Computed values of lattice parameter c, shear modulus and elastic constant C44 for crystals with the hcp structure

This table contains 7 crystals with the hcp structure together with their lattice parameter c, shear modulus and elastic constant C44. None of the values were taken from elsewhere, since I calculated all of them with r2SCAN in the unnamed code.

| crystal | c (Å) | shear modulus (GPa) | C44 (GPa) |
|---|---|---|---|
| Zr | 5.17 | 40.36 | 34 |
| Mg | 5.11 | 22.95 | 22 |
| Al | 4.69 | 30.17 | 20 |
| Re | 4.47 | 181.23 | 164 |
| Tc | 4.38 | 144.37 | 138 |
| Os | 4.32 | 280.93 | 274 |
| Be | 3.56 | 164.19 | 177 |

- As far as I can see, the elastic constant C44 tends to be lower where the lattice parameter c is larger, with some exceptions.
- I noticed at least one case that does not fit. With 5.17 Å, the lattice parameter c of Zr is larger than the 4.69 Å of Al, but the elastic constant C44 of Zr is higher, at 34 GPa against 20 GPa.
- Of all the crystals in the table, Zr has the largest lattice parameter c (5.17 Å) and Be the smallest (3.56 Å).
- Although the lattice parameter c of Tc (4.38 Å) hardly differs from that of Os (4.32 Å), the elastic constant C44 is 138 GPa in one case and 274 GPa in the other.